# Computed elastic constant C12, transverse speed of sound, maximum zone-centre phonon frequency without LO shift and elastic constant C13 for crystals that contain titanium

We worked through 9 crystals that contain titanium in UPET, computing the elastic constant C12, transverse speed of sound, maximum zone-centre phonon frequency without LO shift and elastic constant C13 of each with PET-OMat-S+D3(BJ), and the results went into the table below.

```
crystal,structure,C12 (GPa),transverse speed of sound (km/s),"max. phonon at Γ, no LO shift (cm⁻¹)",C13 (GPa)
ZrTiCo2P2,P-4m2,118,4.07,404,113.9
TiBrCl,P4/nmm,72,2.97,231,-2.2
Ti3Si3N8,R-3m,157,4.86,895,160.6
ZrTiCo2As2,P-4m2,100,3.53,304,94.9
ZrTiCo2Sb2,P-4m2,111,3.21,273,75.2
Ti3Si3N8,P-6,158,4.01,955,111.1
Ti2GaPt2Sb,I-42d,123,2.36,294,120.2
ZrTiCo2Bi2,P-4m2,106,2.61,251,67.1
Li2TiWO6,R3,62,3.76,883,79.6
```

The highest transverse speed of sound in the table belonged to Ti3Si3N8 (R-3m) (4.86 km/s), and the lowest transverse speed of sound belonged to Ti2GaPt2Sb (2.36 km/s). There was a rough trend: a higher maximum zone-centre phonon frequency without LO shift tended to come with a higher transverse speed of sound. Ti2GaPt2Sb and TiBrCl were among the cases that broke the trend. With 294 cm⁻¹, Ti2GaPt2Sb had a maximum zone-centre phonon frequency without LO shift that was higher than the 231 cm⁻¹ of TiBrCl, and still its transverse speed of sound of 2.36 km/s was lower than the 2.97 km/s of TiBrCl.